# Phosphorus-doped crystals that contain sulfur compared by distance to the site's neighbours and substitution energy

Using SevenNet at the SevenNet-0 level, the distance to the site's neighbours and substitution energy were obtained for 14 phosphorus-doped crystals that contain sulfur. They are listed below.

```json
[
  {"crystal": "HgS", "crystal structure": "zinc blende", "defect": "P-doped, cell of 32 atoms", "mean distance to neighbours (Å)": 2.4771, "substitution energy (eV)": 0.839},
  {"crystal": "ZrSn3S8", "crystal structure": "R-3m", "defect": "P-doped, cell of 24 atoms", "mean distance to neighbours (Å)": 2.5966, "substitution energy (eV)": 1.102},
  {"crystal": "Zr2Sn2Se3S5", "crystal structure": "Cm", "defect": "P-doped, cell of 24 atoms", "mean distance to neighbours (Å)": 2.5926, "substitution energy (eV)": 1.389},
  {"crystal": "BaAl2Se2S2", "crystal structure": "Cccm", "defect": "P-doped, cell of 28 atoms", "mean distance to neighbours (Å)": 2.3200, "substitution energy (eV)": 2.046},
  {"crystal": "PtS", "crystal structure": "P4_2/mmc", "defect": "P-doped, −0.75% biaxial strain in the (001) plane, cell of 32 atoms", "mean distance to neighbours (Å)": 2.2934, "substitution energy (eV)": -0.233},
  {"crystal": "Al4Te2SeS", "crystal structure": "–", "defect": "P-doped, sheet, cell of 32 atoms", "mean distance to neighbours (Å)": 2.3857, "substitution energy (eV)": 0.924},
  {"crystal": "CsHSO4", "crystal structure": "P2_1/c", "defect": "P-doped, cell of 28 atoms", "mean distance to neighbours (Å)": 2.0997, "substitution energy (eV)": 4.475},
  {"crystal": "KS", "crystal structure": "P-62m", "defect": "P-doped, cell of 36 atoms", "mean distance to neighbours (Å)": 2.0148, "substitution energy (eV)": 1.168},
  {"crystal": "Zr2CS", "crystal structure": "P6_3/mmc", "defect": "P-doped, cell of 32 atoms", "mean distance to neighbours (Å)": 2.5109, "substitution energy (eV)": -0.331},
  {"crystal": "Pb3SeS2", "crystal structure": "P-1", "defect": "P-doped, cell of 36 atoms", "mean distance to neighbours (Å)": 2.9597, "substitution energy (eV)": 1.358},
  {"crystal": "Pt3Se5S", "crystal structure": "–", "defect": "P-doped, sheet, cell of 36 atoms", "mean distance to neighbours (Å)": 2.3461, "substitution energy (eV)": -0.063},
  {"crystal": "Cd3TeSeS", "crystal structure": "P3m1", "defect": "P-doped, cell of 24 atoms", "mean distance to neighbours (Å)": 2.5043, "substitution energy (eV)": 1.031},
  {"crystal": "ZnS", "crystal structure": "zinc blende", "defect": "P-doped, cell of 32 atoms", "mean distance to neighbours (Å)": 2.3206, "substitution energy (eV)": 1.671},
  {"crystal": "SrS2", "crystal structure": "I4/mcm", "defect": "P-doped, cell of 24 atoms", "mean distance to neighbours (Å)": 2.0481, "substitution energy (eV)": 1.205}
]
```

Of all the entries, P-doped CsHSO4 has the highest substitution energy, at 4.475 eV. The lowest is that of P-doped Zr2CS, at -0.331 eV. In this table the substitution energy and the distance to the site's neighbours show no clear relation.

The defects are neutral, and their energies are for atoms exchanged with the pure elements.